# Crystals of space group Pmm2 that contain nitrogen: Fermi velocity and density of states near the Fermi level

For 14 crystals of space group Pmm2 that contain nitrogen, the Fermi velocity and density of states near the Fermi level were calculated with PBE using GPAW, and the results are given below. Structural relaxation had been done earlier with PBEsol, and those structures were used as input. The mean atomic mass followed from the formula and was not part of the calculated results.

\begin{tabular}{lrrr}
\hline
crystal & mean atomic mass (u) & mean Fermi velocity (×10⁵ m/s) & DOS within 0.2 eV of the Fermi level (states/eV per atom) \\
\hline
AlBAsN & 31.68 & 8.294 & 0.201 \\
GaInSbN & 80.08 & 7.577 & 0.280 \\
InBSbN & 65.35 & 7.381 & 0.250 \\
GaBAsN & 42.37 & 5.744 & 0.357 \\
GaSbAsN & 70.10 & 5.684 & 0.242 \\
GaInAsN & 68.37 & 5.147 & 0.235 \\
NbMoN2 & 54.22 & 4.599 & 0.390 \\
AlGaAsN & 46.41 & 4.595 & 0.151 \\
VWN2 & 65.70 & 3.984 & 0.477 \\
VMoN2 & 43.73 & 3.905 & 0.471 \\
TaNbCN & 74.97 & 3.692 & 0.530 \\
NbRuN2 & 55.50 & 3.478 & 0.497 \\
ZrNbN2 & 53.04 & 3.316 & 0.529 \\
TaVCN & 64.48 & 2.635 & 0.718 \\
\hline
\end{tabular}

Of all entries, the Fermi velocity of AlBAsN was highest (8.294 ×10⁵ m/s), and that of TaVCN was lowest (2.635 ×10⁵ m/s). Crystals with a higher density of states near the Fermi level mostly had a lower Fermi velocity.

Against this tendency, the Fermi velocity of GaInSbN (7.577 ×10⁵ m/s) was higher than that of AlGaAsN (4.595 ×10⁵ m/s), even though its density of states near the Fermi level was higher (0.280 states/eV per atom against 0.151 states/eV per atom). The mean Fermi velocity was 7.140 ×10⁵ m/s for the 3 crystals that contain boron, and 4.419 ×10⁵ m/s for the rest.